We calculated the mean nearest-neighbour distance, minimum direct gap and density of 16 crystals of three elements with SOGGA, running VASP, and the values are set out in the table below. The mean atomic mass was not a result of the calculations. It followed directly from the formula.

```
crystal,mean nearest-neighbour distance (Å),minimum direct gap (eV),density (g/cm³),mean atomic mass (u)
Cd3Se2S (P3m1),2.58,0.6,5.45,88
Ga4As3P (P-43m),2.39,0.9,5.10,67
Zn3Se2S (P3m1),2.38,1.4,5.06,64
CaCdO2 (P4/nmm),2.33,1.6,5.80,46
LaYO3 (P-6m2),2.32,2.0,4.56,55
LaLuO3 (P-6m2),2.28,2.0,6.15,72
RbTaO3 (cubic perovskite),2.18,2.5,8.03,63
MgCdO2 (P4/nmm),2.12,1.5,6.15,42
LiNbO2 (P6_3/mmc),2.10,1.7,5.87,33
BaTiO3 (R-3),2.04,3.6,5.56,47
SrTiO3 (R-3),2.00,3.7,4.70,37
YTaO4 (P2/c),1.98,4.4,7.68,56
TaInO4 (P2/c),1.96,3.8,8.27,60
MgTiO3 (R-3),1.90,3.6,3.93,24
VZn2N3 (Cmc2_1),1.86,1.3,5.49,37
Zn2PN3 (Cmc2_1),1.75,3.3,5.45,34
```

In most cases, a crystal with a larger mean nearest-neighbour distance than another also had a higher mean atomic mass. An exception was found in MgCdO2 and TaInO4. Although the mean nearest-neighbour distance was larger for MgCdO2 (2.12 Å) than for TaInO4 (1.96 Å), the mean atomic mass of MgCdO2 was lower: 42 u against 60 u.

CaCdO2 and RbTaO3 also ran against the tendency. CaCdO2 had the larger mean nearest-neighbour distance, 2.33 Å against 2.18 Å, but its mean atomic mass was lower, 46 u compared with 63 u. Among the crystals of the table, Cd3Se2S had the largest mean nearest-neighbour distance, at 2.58 Å, and Zn2PN3 the smallest, at 1.75 Å.